For 7 films that contain ruthenium, we calculated the density of states near the Fermi level and work function with PW91, using SIESTA. The results are collected in the table below. We used structures that had previously been relaxed with PBE.

```
crystal         crystal structure   film  DOS within 0.2 eV of the Fermi level (states/eV per atom)  work function (eV)
NiRu(10-10)                  R-3m  5.3 Å                                                        2.0                4.54
RuMoN2(11-20)            P6_3/mmc  7.2 Å                                                        0.6                4.50
La2CoRuO6(010)             P2_1/c  8.6 Å                                                        0.6                4.03
Ta2NbRu3(110)              P4/mmm  8.7 Å                                                        0.6                4.27
RuSi(110)               CsCl type  4.2 Å                                                        0.8                4.65
CoRu(001)                    P2/m  6.4 Å                                                        1.6                4.78
NiRuSi4(101)               P4/mmm  6.4 Å                                                        0.4                4.93
```

NiRu(10-10) has the highest density of states near the Fermi level in the table, at 2.0 states/eV per atom, and NiRuSi4(101) has the lowest density of states near the Fermi level, at 0.4 states/eV per atom. Knowing the density of states near the Fermi level of a crystal in this set says little about its work function.